**Crystals of space group Pm: longitudinal speed of sound and transverse speed of sound**

In this exercise we examine 7 crystals of space group Pm. The table reports their longitudinal speed of sound and transverse speed of sound, each calculated with SevenNet-l3i5 as implemented in SevenNet 0.13.0.

```
crystal      longitudinal speed of sound (km/s)  transverse speed of sound (km/s)
ZrHfGeSnO8                                 6.87                              3.69
Y3AlN4                                     6.29                              3.12
Ta2W2Si7Ge                                 6.01                              3.09
NiPd3Si3Ge                                 5.12                              2.08
Al5GaSbAs5                                 5.04                              2.73
In6SbAs3P2                                 3.90                              2.12
Mg3CdNi2Te6                                3.28                              1.54
```

On the whole, crystals with a higher longitudinal speed of sound also have a higher transverse speed of sound. One exception is NiPd3Si3Ge. Its longitudinal speed of sound of 5.12 km/s exceeds the 5.04 km/s of Al5GaSbAs5, while its transverse speed of sound, at 2.08 km/s, is lower than that of Al5GaSbAs5, at 2.73 km/s. The longitudinal speed of sound is highest for ZrHfGeSnO8, which reaches 6.87 km/s, and lowest for Mg3CdNi2Te6, which has 3.28 km/s. The mean longitudinal speed of sound is 6.00 km/s among the 3 crystals that contain germanium and 4.63 km/s among the rest.